Calculated values of band gaps follow for 11 crystals of space group Pmmm that contain oxygen. Method: r2SCAN. Program: VASP 6.6.1. The structures used here were relaxed in advance at the PBEsol level. Unlike the other columns, mean atomic mass follows from the formula alone.

| crystal | mean atomic mass (u) | band gap (eV) |
|---|---|---|
| SrZrRuPbO6 | 58.31 | 0.00 |
| Sr5CdO6 | 53.88 | 2.77 |
| TiNbV2O8 | 30.89 | 0.00 |
| MgFePb2O4 | 69.82 | 0.00 |
| Si3SnO8 | 27.58 | 3.88 |
| BaSrZrSnO6 | 53.09 | 4.28 |
| HfNb3O8 | 48.77 | 0.00 |
| SrCaZrRuO6 | 41.60 | 0.00 |
| TiGeO4 | 30.75 | 1.91 |
| GeSn3O8 | 46.40 | 0.30 |
| BaSrZrHfO6 | 59.07 | 3.99 |

SrZrRuPbO6 (58.31 u) and BaSrZrHfO6 (59.07 u) are close in mean atomic mass, yet their band gap values, 0.00 eV and 3.99 eV, differ clearly. In this set, the band gap does not follow the mean atomic mass in any clear way. Mean band gap: 2.82 eV for the 3 crystals that contain tin, 1.08 eV for the rest.